# Computed mean nearest-neighbour distance and elastic constant C13 across crystals of space group R3m

For 11 crystals of space group R3m, we calculated the mean nearest-neighbour distance and elastic constant C13 with MACE-MPA-0 as implemented in MACE.

```
crystal     mean nearest-neighbour distance (Å)  C13 (GPa)
TiNbCo8W2                                  2.46     148.44
AlIn3SbP3                                  2.51      39.62
ZnRuAs2                                    2.40      65.69
YGe3H3O6                                   1.42       9.46
SrZrAg2Sn2                                 2.86      47.99
GeSn9                                      2.79      27.63
Mg4Te2SeS                                  2.62      30.33
TaAlWC                                     2.31     115.79
Zn4HgSe2S3                                 2.41      36.80
ZrHfPb2O6                                  2.13      78.02
SiGe9                                      2.45      38.09
```

No consistent trend connects the mean nearest-neighbour distance with the elastic constant C13 in this table.